In this exercise we work with 9 crystals of the CdI2 type, whose minimum optical phonon frequency and lattice parameter a were computed at the rev-vdW-DF2 level in Quantum ESPRESSO 7.5.

```
crystal  min. optical phonon at Γ (cm⁻¹)  a (Å)
PbI2                                59.0  4.580
CdI2                                54.2  4.276
SnSe2                              118.9  3.866
TiTe2                               99.5  3.762
SnS2                               196.4  3.691
ZrS2                               152.5  3.656
HfS2                               149.2  3.614
TiSe2                              138.2  3.524
TiS2                               146.7  3.390
```

- The minimum optical phonon frequency ranges from 54.2 cm⁻¹ for CdI2 up to 196.4 cm⁻¹ for SnS2.
- Next, set minimum optical phonon frequency against lattice parameter a. On the whole, the crystals with a higher minimum optical phonon frequency are those with a smaller lattice parameter a.
- Compare SnS2 with TiSe2. With 196.4 cm⁻¹ against 138.2 cm⁻¹, SnS2 has the higher minimum optical phonon frequency, and still its lattice parameter a is larger: 3.691 Å against 3.524 Å.